For 17 crystals that contain chromium, we report the degree of spin polarisation near the Fermi level and net spin moment per atom as obtained from calculations with LDA, run in SIESTA 5.4.2. The calculations start from crystal structures that had previously been relaxed with rev-vdW-DF2. Unlike the other columns, the mean atomic mass is not calculated in these runs. It is derived from the formula alone.

```
crystal,mean atomic mass (u),degree of spin polarisation (%),net moment per atom (μB)
TaCrTe4 (P2/m),123.9,1,0.4
Zn3CrTl2Se4 (P-4m2),97.3,8,0.4
CrAsSe4 (P2/m),73.8,17,0.3
CrPtSe4 (P2/m),93.8,32,0.4
CrTl2Ni3Se4 (P-4m2),95.3,37,0.2
CrPtS4 (P2/m),62.6,43,0.4
CrTe2 (P-3m1),102.4,49,0.8
CrNiBr3Cl3 (R3),57.1,54,0.2
CrPtSe4 (P-3m1),93.8,60,0.4
CrPI (P-6m2),70.0,61,0.8
Cr2Ge2O5 (P-3m1),36.6,66,0.5
CrSeS (P3m1),54.3,77,0.7
CrS2 (CdI2 type),38.7,84,0.7
CrSbS3 (P3m1),54.0,87,0.6
CrRuBr3Cl3 (R3),62.4,89,0.3
Cr2GePbO6 (P4mm),48.0,100,0.4
Cr2SnPbO6 (P4mm),52.6,100,0.4
```

CrPtS4 and CrRuBr3Cl3 have nearly the same mean atomic mass, 62.6 u and 62.4 u, but clearly different degrees of spin polarisation near the Fermi level, 43 % and 89 %. The mean atomic masses and degrees of spin polarisation near the Fermi level in the table broadly move in opposite directions, so that a crystal with a higher mean atomic mass usually has a lower degree of spin polarisation near the Fermi level. One departure from this trend is CrTe2: its mean atomic mass of 102.4 u is higher than that of CrAsSe4 (73.8 u), yet its degree of spin polarisation near the Fermi level, 49 %, is higher than the 17 % of CrAsSe4. For the 3 crystals that contain oxygen, the mean degree of spin polarisation near the Fermi level comes to 89 %, against 50 % for the other entries. Calculations of this kind do not show whether all of these crystals can actually be made, and some of them exist only on paper.